**Point defects in crystals that contain selenium: maximum shift of a host atom, outward shift of the neighbours and gap between filled and empty levels**

Using tblite 0.8.0 with GFN1-xTB, we calculated the maximum shift of a host atom, outward shift of the neighbours and gap between filled and empty levels of 11 point defects in crystals that contain selenium. The results are tabulated here.

```
crystal     crystal structure                                                                                       defect  max. shift of a host atom (Å)  mean outward shift of neighbours (Å)  gap between filled and empty levels (eV)
W3MoSe5S3                P3m1                                                   Se vacancy (site 5 of 5), cell of 35 atoms                           0.17                                 −0.13                                       0.4
W4Se7S                   P3m1                                                   Se vacancy (site 6 of 7), cell of 35 atoms                           0.17                                 −0.13                                       0.6
MoSeS                   P-6m2  Se-on-Mo antisite (next to 6 S), +0.8% biaxial strain in the (0001) plane, cell of 24 atoms                           0.16                                 −0.01                                       0.0
WMo3Se8                  Pmm2                                             W-on-Mo antisite (site 1 of 3), cell of 24 atoms                           0.04                                 −0.04                                       1.2
ZrSe2               CdI2 type                      Zr vacancy, +0.75% biaxial strain in the (0001) plane, cell of 26 atoms                           0.94                                  0.05                                       0.4
WMoSe3S                  P3m1                                                           Se-on-W antisite, cell of 24 atoms                           0.13                                  0.04                                       0.3
W2Mo2TeSe7                 Pm                                                   Se vacancy (site 7 of 7), cell of 23 atoms                           0.24                                 −0.17                                       0.2
W4Se5S3                    Cm                                                    S vacancy (site 1 of 3), cell of 23 atoms                           0.12                                 −0.06                                       0.3
Pt4Se7S                     –                                     Pt-on-Se antisite (site 1 of 5), sheet, cell of 24 atoms                           0.03                                 −0.02                                       1.0
WSeS                      R3m                                                           S-on-Se antisite, cell of 36 atoms                           0.03                                 −0.01                                       1.5
W2SeS3                   Pmm2                                                    W vacancy (site 4 of 4), cell of 23 atoms                           0.09                                 −0.01                                       0.0
```

With 0.05 Å, the outward shift of the neighbours of the Zr vacancy in ZrSe2 is the largest in the set. At the other end, the Se vacancy in W2Mo2TeSe7 has −0.17 Å. The tabulated values show no consistent link between maximum shift of a host atom and outward shift of the neighbours.